Density of states near the Fermi level and mean nearest-neighbour distance, computed for crystals of space group R3m

The table lists density of states near the Fermi level and mean nearest-neighbour distance for 17 crystals of space group R3m. All values were calculated at the HSE06 level with the unnamed plane-wave code.

```
crystal    DOS within 0.2 eV of the Fermi level (states/eV per atom)  mean nearest-neighbour distance (Å)
Sr2HgPt                                                         0.51                                3.024
Sr2AgPt                                                         0.57                                2.982
Ga3InBSb5                                                       0.03                                2.563
CdSnAsP                                                         0.03                                2.530
Hf2InC                                                          0.18                                2.483
CuGeAsSe                                                        0.03                                2.368
In5As2PN2                                                       0.08                                2.356
Ta2GaC                                                          0.29                                2.329
Cu3AsSe3S                                                       0.14                                2.325
ZrHfCN                                                          0.20                                2.293
ZrNbCN                                                          0.28                                2.236
HgO                                                             0.05                                2.227
ZrTaCN                                                          0.25                                2.225
ZrTiCN                                                          0.23                                2.199
Ga5As2PN2                                                       0.05                                2.154
TiTaCN                                                          0.28                                2.150
TiVCN                                                           0.30                                2.067
```

There is no evident relation between density of states near the Fermi level and mean nearest-neighbour distance among these crystals. Mean nearest-neighbour distance ranges from 2.067 Å for TiVCN to 3.024 Å for Sr2HgPt.